For 10 crystals of space group P-6m2, minimum direct gaps were calculated with PBE0@PBE in GPAW. The table sums up what came out. We did not relax the structures in this step. That had already been done with PBE. The mean atomic mass column is worked out from the formula and is not an output of the calculations. As usual with this kind of calculation, it is not clear that every crystal here can be made. Some exist only on paper.

```
crystal    minimum direct gap (eV)  mean atomic mass (u)
KSrCO3F                        6.6                    29
AlBN2                          5.1                    16
Y2GaInO6                       4.7                    46
Ca2SeS                         4.4                    48
AlGaIn2O6                      4.2                    42
YHSe                           3.5                    56
La2ZnP2Te                      3.1                    89
Lu2ZrS2N2                      3.0                    76
Y2ZrS2N2                       2.8                    52
La2ZrS2N2                      2.1                    66
```

Sorting by mean atomic mass mostly sorts by minimum direct gap in reverse: crystals with a higher mean atomic mass generally show a smaller minimum direct gap. La2ZnP2Te and Y2ZrS2N2 are a case where it does not hold. La2ZnP2Te has 89 u for mean atomic mass and Y2ZrS2N2 has 52 u, yet the minimum direct gap of La2ZnP2Te is larger, at 3.1 eV against 2.8 eV. Of all the crystals listed, KSrCO3F has the largest minimum direct gap (6.6 eV) and La2ZrS2N2 the smallest (2.1 eV).